## Calculated surface energy and mean nearest-neighbour distance for films that contain mercury

The table below lists surface energy and mean nearest-neighbour distance for 13 films that contain mercury, calculated with SevenNet-l3i5 in SevenNet 0.13.0.

| crystal | crystal structure | film | surface energy (J/m²) | mean nearest-neighbour distance (Å) |
|---|---|---|---|---|
| Zr4CuHg(101) | P4/mmm | 6.2 Å | 1.14 | 2.821 |
| Ni2HgSi(110) | P4/mmm | 16.1 Å | 0.53 | 2.450 |
| BaHgO2(11-20) | R-3m | 8.4 Å | 0.34 | 2.146 |
| BaSrHgAs2(11-20) | P3m1 | 6.9 Å | 0.26 | 2.910 |
| CdHgS2(11-20) | P3m1 | 6.3 Å | 0.24 | 2.512 |
| Zn4HgTeSe4(100) | Imm2 | 4.2 Å | 0.20 | 2.455 |
| ZnCdHgTe3(010) | Imm2 | 6.7 Å | 0.17 | 2.746 |
| MgHg2Te3(100) | I-4m2 | 6.9 Å | 0.16 | 2.806 |
| CdHg4Te5(100) | I-4m2 | 7.1 Å | 0.12 | 2.825 |
| HgZnTe2(11-20) | P3m1 | 6.8 Å | 0.11 | 2.684 |
| Zn2CdHg3Te6(010) | Cm | 13.4 Å | 0.09 | 2.729 |
| CdHgTeSe(11-20) | P3m1 | 4.6 Å | 0.08 | 2.651 |
| Hg3TeSeS(11-20) | P3m1 | 4.5 Å | 0.05 | 2.591 |

The data show no consistent pattern between surface energy and mean nearest-neighbour distance.